Below are elastic constant C44 and lattice parameter a of 10 crystals of space group Pm-3m. We calculated them with Quantum ESPRESSO 7.5 at the LDA level.

| crystal | C44 (GPa) | a (Å) |
|---|---|---|
| LaB6 | 98 | 4.1029 |
| Ti3CdC | 97 | 4.1489 |
| Ti4C3N | 200 | 4.2379 |
| Sc3AuN | 62 | 4.3038 |
| Sc3AlN | 92 | 4.3279 |
| Sc3InN | 92 | 4.3683 |
| LaSc3N | 49 | 4.5409 |
| LaSc3B | 18 | 4.7412 |
| Sc3GaPb | 23 | 4.9331 |
| Sc3AlPb | 16 | 4.9860 |

- On the whole, the elastic constant C44 is lower in crystals whose lattice parameter a is larger.
- Sc3InN breaks the pattern when set beside Sc3AuN. Its lattice parameter a is larger (4.3683 Å against 4.3038 Å). Its elastic constant C44, however, is higher (92 GPa against 62 GPa).
- The 7 crystals that contain scandium have a mean elastic constant C44 of 50 GPa. The others average 132 GPa.